# Crystals of space group Cc: effective electron mass and band gap

Below are 7 crystals of space group Cc. We calculated their effective electron mass and band gap with PBEsol, using VASP 6.6.1. The crystal structures were relaxed beforehand with another method, PBE. No calculation is needed for the mean atomic mass. The formula gives it.

| crystal | mean atomic mass (u) | electron mass (mₑ) | band gap (eV) |
|---|---|---|---|
| BaSeS | 82.79 | 0.3 | 0.988 |
| ScAlInN3 | 38.13 | 0.4 | 2.248 |
| HfTiN2O | 54.07 | 1.6 | 1.712 |
| YScAlN3 | 33.81 | 0.9 | 2.243 |
| AlGaSe3 | 66.72 | 0.2 | 1.192 |
| Hf2SiN4 | 63.01 | 1.5 | 2.241 |
| AlGaInN3 | 42.26 | 0.2 | 1.508 |

Crystals with a larger band gap tend to have a lower mean atomic mass. Take Hf2SiN4 and AlGaInN3. The band gap of Hf2SiN4 is larger (2.241 eV vs. 1.508 eV), but its mean atomic mass is higher (63.01 u vs. 42.26 u). This goes against the trend. ScAlInN3 and Hf2SiN4 have almost the same band gap, 2.248 eV and 2.241 eV. Their mean atomic mass differs clearly: 38.13 u for ScAlInN3, 63.01 u for Hf2SiN4. BaSeS has the smallest band gap of all entries. ScAlInN3 has the largest band gap.